For 8 crystals of two elements, the volume per atom and elastic constant C11 were calculated at the PET-OMat-S level in UPET. The results are tabulated below. Unlike the other columns, the mean atomic mass came directly from the composition.

```
crystal             mean atomic mass (u)  volume per atom (Å³)  C11 (GPa)
Na3Sb (P6_3/mmc)                      48                 29.92      37.85
TaS4 (P4/mcc)                         62                 18.56     146.21
Al5Ni2 (R-3m)                         36                 14.18     153.99
Zr3N4 (Fd-3m)                         47                 13.73     269.97
Al5Fe3 (P4/mmm)                       38                 12.53     267.60
CoGe (P2_13)                          66                 12.49     220.64
Ni3Pt (Cu3Au type)                    93                 12.11     284.32
Fe4Ni (I4/m)                          56                 11.57     242.78
```

The elastic constant C11 ranged from 37.85 GPa for Na3Sb to 284.32 GPa for Ni3Pt. As a rule, where the volume per atom was larger, the elastic constant C11 was lower. Against the tendency, Zr3N4 shows a larger volume per atom than CoGe (13.73 Å³ vs. 12.49 Å³), while its elastic constant C11 is higher (269.97 GPa vs. 220.64 GPa).